Summary of density and volume per atom across elemental crystals

The table below gives the density and volume per atom of 8 elemental crystals, all calculated with rev-vdW-DF2 in CP2K.

```
crystal       density (g/cm³)  volume per atom (Å³)
Pb (diamond)            7.998                43.020
Y (fcc)                 4.665                31.645
Sb (hcp)                7.054                28.662
Se (Pbam)               5.457                24.033
Nb (fcc)                8.300                18.587
Pd (hcp)               11.605                15.227
Pd (fcc)               11.665                15.149
Re (fcc)               20.912                14.786
```

The density is highest for Re, at 20.912 g/cm³, and lowest for Y, at 4.665 g/cm³. If you compare two crystals, the one with the higher density usually has the smaller volume per atom. Pb has a higher density than Se (7.998 g/cm³ against 5.457 g/cm³), but its volume per atom, 43.020 Å³, is larger than that of Se, 24.033 Å³. You might expect Pb to be less dense than Se, given its larger volume per atom. It isn't, because its atoms are heavier on average (207.2 u against 79.0 u).